**Table of change in volume per atom, distance to the site's neighbours and density of states near the Fermi level for point defects in crystals that contain copper**

The following table gives change in volume per atom, distance to the site's neighbours and density of states near the Fermi level for 6 point defects in crystals that contain copper. Each value is a calculated one. The method is r2SCAN+D3(BJ), and the program is VASP 6.6.1.

\begin{tabular}{lrrrrr}
\hline
crystal & crystal structure & defect & change in volume (\%) & mean distance to neighbours (Å) & DOS within 0.4 eV of the Fermi level (states/eV per atom) \\
\hline
CuTe & Pmmn & 25\% Bi & -0.35 & 2.7746 & 0.34 \\
CuAu2Sn3 & Cmc2\_1 & 16.7\% As & -1.92 & 2.7614 & 0.35 \\
Cu3Ag & P4/mmm & 16.7\% Au, −2\% biaxial strain in the (001) plane & 6.19 & 2.6633 & 0.27 \\
Cu2TeS & P4mm & 12.5\% Br & 2.30 & 2.5239 & 0.55 \\
Ta2CuS4 & P3m1 & Br-doped, cell of 28 atoms & 0.89 & 2.2867 & 0.29 \\
CaCu2O3 & Pmmn & 16.7\% H & -7.06 & 1.6571 & 0.23 \\
\hline
\end{tabular}

Of all crystals here, Cu3Ag with 16.7% Au has the largest change in volume per atom, with 6.19 %. At the other end is CaCu2O3 with 16.7% H, with -7.06 %. There is no clear trend between the change in volume per atom and the density of states near the Fermi level among these crystals.